## Crystals that contain nitrogen: band gaps

We calculated the band gaps of 10 crystals that contain nitrogen with LDA in GPAW with local orbitals, and the table summarizes the results. All structures used here were first relaxed with rev-vdW-DF2. The mean atomic mass in the table is not a result of the calculations. It follows directly from the formula.

```
crystal,mean atomic mass (u),band gap (eV)
BN (P-6m2),12,4.159
BN (zinc blende),12,4.398
B2PN (P-6m2),17,0.488
InB2N3 (P6_3/mcm),30,2.193
Ga3B3SbN5 (P3m1),36,0.000
InBN2 (P-6m2),38,0.000
B2SbN (P-3m1),39,0.000
B2SbN (P-6m2),39,0.000
GaInBN3 (P6_3/m),40,1.446
BSbN2 (P-6m2),40,0.000
```

Averaged over the 4 crystals that contain antimony, the band gap is 0.000 eV. For the remaining crystals the mean is 2.114 eV. The mean atomic mass and the band gap tend to move in opposite directions here: a higher mean atomic mass usually comes with a smaller band gap. GaInBN3 and Ga3B3SbN5 go against this trend. GaInBN3 has the higher mean atomic mass of the two (40 u against 36 u), yet its band gap (1.446 eV) is larger than that of Ga3B3SbN5 (0.000 eV).